### Calculated values for crystals that contain carbon, minimum direct gaps

Using r2SCAN in GPAW, we computed the minimum direct gaps of 8 crystals that contain carbon. The table summarizes what came out. Structural relaxation was done separately, with rev-vdW-DF2, ahead of the calculations reported here. Note for newcomers: the mean atomic mass column comes from the chemical formula, not from the calculations.

```
crystal	mean atomic mass (u)	minimum direct gap (eV)
SiC (P6_3/mmc)	20.05	1.2
GeC (P6_3/mmc)	42.32	0.7
SiC (R3m)	20.05	2.0
GeSiC2 (P-3m1)	31.18	1.9
SiSnC2 (P-3m1)	42.70	1.3
BaSnCO (P3m1)	71.01	0.7
AlBCO (P3m1)	16.45	2.3
SnC (P6_3/mmc)	65.36	0.3
```

The table shows an inverse tendency between mean atomic mass and minimum direct gap. A higher mean atomic mass mostly comes with a smaller minimum direct gap. When GeSiC2 and SiC (P6_3/mmc) are compared, the tendency is reversed: GeSiC2 has the higher mean atomic mass, 31.18 u against 20.05 u, yet its minimum direct gap is larger, 1.9 eV against 1.2 eV. The 3 crystals that contain tin have a mean minimum direct gap of 0.8 eV. The others average 1.6 eV. The minimum direct gap spans a range from 0.3 eV for SnC up to 2.3 eV for AlBCO. A clean group trend appears in SiC (P6_3/mmc) 1.2 eV, GeC 0.7 eV, SnC 0.3 eV: as one element moves down its group, the minimum direct gap falls step by step.